# Electron affinity, ionisation energy and surface energy across a set of films that contain tantalum

Each row of the table belongs to one of 10 films that contain tantalum and gives electron affinity, ionisation energy and surface energy, calculated with r2SCAN in GPAW.

```
crystal,crystal structure,film,electron affinity (eV),ionisation energy (eV),surface energy (J/m²)
TaNO(001),P2_1/c,10.3 Å,4.987,7.2,1.9
Ta2CoO6(001),P4_2/mnm,9.0 Å,4.908,6.0,2.2
Ta2O5(010),Pmmn,13.0 Å,4.420,5.9,0.8
Ba2TaBiO6(010),C2/m,12.2 Å,2.414,5.3,0.6
TaAsO(010),P2_1/c,5.6 Å,4.562,4.9,0.5
TaC(110),zinc blende,6.8 Å,4.047,4.3,2.3
TaAs(110),I4_1md,6.1 Å,4.105,4.1,2.0
TaP(110),I4_1md,8.3 Å,3.987,4.0,2.4
TaNbP2(010),Pc,9.4 Å,3.990,4.0,2.4
NaTaN2(11-20),R-3m,9.3 Å,2.102,4.0,1.6
```

On average, the ionisation energy is 5.9 eV for the 5 crystals that contain oxygen and 4.1 eV for the others. As a rule, a higher ionisation energy goes with a larger electron affinity in this table. Compare Ba2TaBiO6(010) with TaAs(110): Ba2TaBiO6(010) has the higher ionisation energy, 5.3 eV against 4.1 eV, and still its electron affinity (2.414 eV) is smaller than that of TaAs(110) (4.105 eV).